# Calculation of densities of states near the Fermi level for crystals that contain tantalum

Calculations were carried out with VASP 6.6.1 at the vdW-DF-cx level for 6 crystals that contain tantalum. The densities of states near the Fermi level obtained are listed below. All structures had been relaxed previously, using PBE+D3(BJ). The mean atomic mass is not a result of the calculations but follows directly from the chemical formula.

```
crystal    structure  DOS within 0.2 eV of the Fermi level (states/eV per atom)  mean atomic mass (u)
TaSe2       P6_3/mmc                                                       0.78                112.96
TaWSe2S2        P3m1                                                       0.44                 97.81
TaNbSe2S2       P3m1                                                       0.85                 82.65
TaS2        P6_3/mmc                                                       0.75                 81.69
TaO2        P6_3/mmc                                                       0.90                 70.98
TaMoS4         P-6m2                                                       0.39                 67.52
```

For the crystals listed, the density of states near the Fermi level does not follow the mean atomic mass in any evident way. Descending one group in the series TaO2 0.90 states/eV per atom, TaS2 0.75 states/eV per atom, TaSe2 0.78 states/eV per atom, with all other elements unchanged, the density of states near the Fermi level is not altered in a consistent direction.